# Table of band gaps for crystals that contain beryllium

This table holds calculated values for 10 crystals that contain beryllium. It gives their band gaps. LDA in GPAW was used. Relaxation of the structures was done earlier, with PBEsol. Mean atomic mass is fixed by the formula. It is not an output of the calculations.

| crystal | band gap (eV) | mean atomic mass (u) |
|---|---|---|
| ZnBeSe2 (P-4m2) | 2.273 | 58.08 |
| Be3Ga (P-6m2) | 0.000 | 24.19 |
| ZnBeTeSe (R3m) | 1.368 | 70.24 |
| TaVBe2Ga2 (P-6m2) | 0.000 | 64.89 |
| ZnBeSe2 (P3m1) | 2.087 | 58.08 |
| BeS (NiAs type) | 1.376 | 20.54 |
| TiBeCo2 (Heusler) | 0.000 | 43.69 |
| BeSnS2 (P-4m2) | 0.000 | 47.96 |
| K4BeSb2 (R-3m) | 0.720 | 58.42 |
| TaBe12 (I4/mmm) | 0.000 | 22.24 |

The band gap and the mean atomic mass show no clear relation in this table. The mean band gap is 1.909 eV for the crystals that contain selenium. There are 3 of them. The mean for all other crystals is 0.299 eV. ZnBeTeSe and BeS have nearly the same band gap, 1.368 eV and 1.376 eV. Their mean atomic mass differs clearly: 70.24 u against 20.54 u.